Crystals that contain scandium: band gaps

Calculations with PBE in FLEUR give the band gaps of the 11 crystals that contain scandium shown in the table. Structural relaxation preceded the calculations and was done with PBEsol. Mean atomic masses derive from the formulas, not from the calculations.

```json
[
  {"crystal": "ScCu", "structure": "CsCl type", "band gap (eV)": 0.00, "mean atomic mass (u)": 54},
  {"crystal": "ScNbC2", "structure": "R-3m", "band gap (eV)": 0.00, "mean atomic mass (u)": 40},
  {"crystal": "ScInN2", "structure": "P3m1", "band gap (eV)": 1.50, "mean atomic mass (u)": 47},
  {"crystal": "La2ScTl9", "structure": "P-3m1", "band gap (eV)": 0.00, "mean atomic mass (u)": 180},
  {"crystal": "ScGaO3", "structure": "R3c", "band gap (eV)": 3.96, "mean atomic mass (u)": 33},
  {"crystal": "ScNbGa4", "structure": "F222", "band gap (eV)": 0.00, "mean atomic mass (u)": 69},
  {"crystal": "ScAlInN3", "structure": "P3m1", "band gap (eV)": 1.70, "mean atomic mass (u)": 38},
  {"crystal": "Sc2V", "structure": "P-6m2", "band gap (eV)": 0.00, "mean atomic mass (u)": 47},
  {"crystal": "Sc2AlGa2N5", "structure": "R-3m", "band gap (eV)": 1.19, "mean atomic mass (u)": 33},
  {"crystal": "YSc2InN4", "structure": "R3m", "band gap (eV)": 0.76, "mean atomic mass (u)": 44},
  {"crystal": "ScAlGa2N4", "structure": "Cmmm", "band gap (eV)": 0.45, "mean atomic mass (u)": 33}
]
```

- A higher mean atomic mass tends to go with a smaller band gap.
- Although the mean atomic mass of ScInN2 is higher than that of ScAlGa2N4 (47 u against 33 u), its band gap is larger (1.50 eV against 0.45 eV).
- A second deviation occurs between ScAlInN3 and Sc2AlGa2N5, where the higher mean atomic mass belongs to ScAlInN3 (38 u against 33 u) but the band gap of ScAlInN3, 1.70 eV, is larger than that of Sc2AlGa2N5, 1.19 eV.